## Volume per atom and density of states near the Fermi level of crystals that contain hafnium

The values of volume per atom and density of states near the Fermi level shown here for 8 crystals that contain hafnium were obtained from calculations with AM05, run in SIESTA.

```
crystal   structure  volume per atom (Å³)  DOS within 0.2 eV of the Fermi level (states/eV per atom)
HfTiVN3        P3m1                   9.8                                                      0.474
HfCo4Mo       F-43m                  12.2                                                      1.588
BaHfCuO4       I4mm                  13.2                                                      0.117
HfInCu2     Heusler                  15.7                                                      0.317
HfWSi          I4mm                  16.4                                                      0.450
Hf2S       P6_3/mmc                  18.8                                                      0.456
HfAu      CsCl type                  18.8                                                      1.199
HfWS5          I4mm                  33.8                                                      0.468
```

The highest density of states near the Fermi level in the table belongs to HfCo4Mo (1.588 states/eV per atom), the lowest to BaHfCuO4 (0.117 states/eV per atom). Within this set, there is no evident tendency linking density of states near the Fermi level with volume per atom. Although the density of states near the Fermi level of HfTiVN3 (0.474 states/eV per atom) is close to that of HfWS5 (0.468 states/eV per atom), the two differ noticeably in volume per atom, with 9.8 Å³ against 33.8 Å³.